**Minimum direct gap, electron affinity and ionisation energy across films that contain bismuth**

Below are the minimum direct gap, electron affinity and ionisation energy of 7 films that contain bismuth, each calculated with PBE+D4 using VASP. Before these calculations, all structures were relaxed with PBEsol.

```
crystal           crystal structure    film  minimum direct gap (eV)  electron affinity (eV)  ionisation energy (eV)
K2ZnCdBi2(11-20)              P-6m2   9.6 Å                     0.63                   3.183                     3.8
Bi2TeO2(101)                 I4/mmm  11.4 Å                     0.75                   3.267                     3.9
AlBBiAs(11-20)                  R3m   7.9 Å                     0.75                   4.171                     4.6
BiSb3Te5Se(010)                  Cm   8.5 Å                     0.89                   3.980                     4.8
Bi2SeO2(101)                 I4/mmm  11.1 Å                     1.50                   3.172                     4.5
BiSeCl(001)                    Pnma  11.2 Å                     1.80                   4.205                     5.9
Bi2O3(010)                   P2_1/c  16.2 Å                     2.35                   2.896                     5.0
```

I find the largest minimum direct gap for Bi2O3(010) (2.35 eV) and the smallest for K2ZnCdBi2(11-20) (0.63 eV). Crystals with a higher ionisation energy mostly have a larger minimum direct gap as well, though not in every case. Compare AlBBiAs(11-20) with Bi2SeO2(101): AlBBiAs(11-20) has the higher ionisation energy (4.6 eV versus 4.5 eV), but a minimum direct gap (0.75 eV) that is smaller than that of Bi2SeO2(101) (1.50 eV).